# Volume per atom and formation energy across crystals that contain germanium, calculated values

I ran PBE calculations in VASP 6.6.1 for 9 crystals that contain germanium and collected their volume per atom and formation energy in the table below.

```
crystal       structure  volume per atom (Å³)  formation energy (eV/atom)
Ti3SiGe2       P6_3/mmc                 17.33                      -0.450
Co2PdIrGe4           Pm                 14.89                      -0.272
Mg6SiGeSn          Imm2                 23.19                      -0.194
HfSi2Ge2C          P3m1                 16.65                       0.181
Ge4Sn3Te7          C2/m                 29.56                      -0.156
Ni2Pd2SiGe        P-6m2                 13.18                      -0.404
Si7Ge3C4             Cm                 14.36                       0.183
Mn3Ge3Sn2As6        I-4                 21.23                       0.065
Ge2SnS3          I4/mmm                 21.93                      -0.247
```

I find the highest formation energy for Si7Ge3C4, 0.183 eV/atom, and the lowest formation energy for Ti3SiGe2, -0.450 eV/atom. Within this table, the volume per atom does not follow the formation energy in either direction.